# Films with (100) faces that contain germanium: ionisation energy, surface energy and electron affinity

15 films with (100) faces that contain germanium, ionisation energy, surface energy and electron affinity. All values calculated with PBE in CP2K.

| crystal | crystal structure | film | ionisation energy (eV) | surface energy (J/m²) | electron affinity (eV) |
|---|---|---|---|---|---|
| Ti3Pt3SiGe2(100) | I-4m2 | 8.4 Å | 4.12 | 2.002 | 4.04 |
| SiGeN2O(100) | P2_1 | 19.3 Å | 6.94 | 1.573 | 4.00 |
| ZnGeN2(100) | Pna2_1 | 8.3 Å | 5.52 | 1.512 | 4.46 |
| Si5Ge2C(100) | I-4 | 13.2 Å | 4.85 | 1.334 | 4.41 |
| GeSnO4(100) | Cmmm | 9.7 Å | 7.80 | 1.030 | 7.48 |
| Si3Ge2C(100) | I-4m2 | 3.6 Å | 4.23 | 0.758 | 4.14 |
| Si2GeSnC2(100) | I-4m2 | 3.5 Å | 3.85 | 0.740 | 3.64 |
| Mg6SiGe2(100) | Immm | 4.5 Å | 3.76 | 0.698 | 3.36 |
| SiGe2Pb(100) | Pmn2_1 | 8.4 Å | 4.71 | 0.695 | 4.50 |
| ZrGeO4(100) | I-4m2 | 3.9 Å | 7.68 | 0.672 | 4.53 |
| SrCaGe(100) | Pnma | 8.2 Å | 2.16 | 0.634 | 2.14 |
| NaAlGe(100) | P4/nmm | 4.2 Å | 3.03 | 0.579 | 2.98 |
| SiGeO4(100) | C2 | 4.2 Å | 8.11 | 0.486 | 3.99 |
| GeO2(100) | P4_12_12 | 7.4 Å | 7.60 | 0.417 | 5.12 |
| Sc2GeTe2Se2(100) | Imm2 | 5.7 Å | 4.80 | 0.104 | 4.11 |

Ionisation energy and electron affinity tend to rise together: where ionisation energy is higher, electron affinity is mostly larger. One exception: SiGeO4(100), with ionisation energy 8.11 eV, has an electron affinity of 3.99 eV, while SiGe2Pb(100), with ionisation energy 4.71 eV, has 4.50 eV. So SiGeO4(100) has the higher ionisation energy but its electron affinity is smaller. The largest electron affinity belongs to GeSnO4(100), at 7.48 eV. The smallest belongs to SrCaGe(100), at 2.14 eV.